## Maximum gap near the Fermi level and maximum atomic spin moment for a set of point defects in crystals that contain zinc

For 7 point defects in crystals that contain zinc, the maximum gap near the Fermi level and maximum atomic spin moment below were calculated with HSE06 in VASP. The geometries come from an earlier relaxation with another method, PBEsol.

| crystal | crystal structure | defect | max. gap near the Fermi level (eV) | max. spin moment of an atom (μB) |
|---|---|---|---|---|
| MgZnSe2 | P3m1 | Br-doped, −0.8% biaxial strain in the (0001) plane, cell of 36 atoms | 2.46 | 0.0 |
| ZnCdTe2 | P3m1 | B-doped, +1.5% biaxial strain in the (0001) plane, cell of 36 atoms | 0.99 | 0.1 |
| CdZnS2 | P3m1 | Ag-doped, cell of 36 atoms | 1.89 | 0.1 |
| MgZnO2 | P4/mmm | Zn vacancy, cell of 31 atoms | 3.05 | 0.2 |
| ZnTe | wurtzite | Ga-doped, cell of 36 atoms | 1.24 | 0.2 |
| Zn2SeS | Cm | Zn vacancy (site 1 of 6), cell of 35 atoms | 2.30 | 0.3 |
| ZnS | wurtzite | 5.56% Sb | 1.27 | 0.3 |

At 3.05 eV, the maximum gap near the Fermi level of the Zn vacancy in MgZnO2 is the largest. At 0.99 eV, that of B-doped ZnCdTe2 is the smallest. In this table, maximum gap near the Fermi level and maximum atomic spin moment show no clear relation.